Calculations with PBEsol in VASP gave the formation energy and volume per atom of the 7 crystals that contain molybdenum in this table.

```
crystal            formation energy (eV/atom)  volume per atom (Å³)
WMo4 (Fmmm)                            0.0018                15.443
Al12Mo (Im-3)                         −0.1141                16.459
Zn3MoN4 (Pmn2_1)                      −0.3008                11.999
WMoSi2Ge2 (Aem2)                      −0.3040                14.104
TiMoS3 (P2_1/m)                       −1.1979                16.160
Nb3MoO8 (C222)                        −2.4934                11.429
Hf2TiMoO8 (P-4m2)                     −2.9694                10.213
```

Of these, Al12Mo has the largest volume per atom (16.459 Å³) and Hf2TiMoO8 the smallest volume per atom (10.213 Å³). As a tendency, the formation energy is higher where the volume per atom is larger. Compare TiMoS3 and Zn3MoN4: TiMoS3 has the larger volume per atom (16.160 Å³, 11.999 Å³), but the lower formation energy (−1.1979 eV/atom, −0.3008 eV/atom).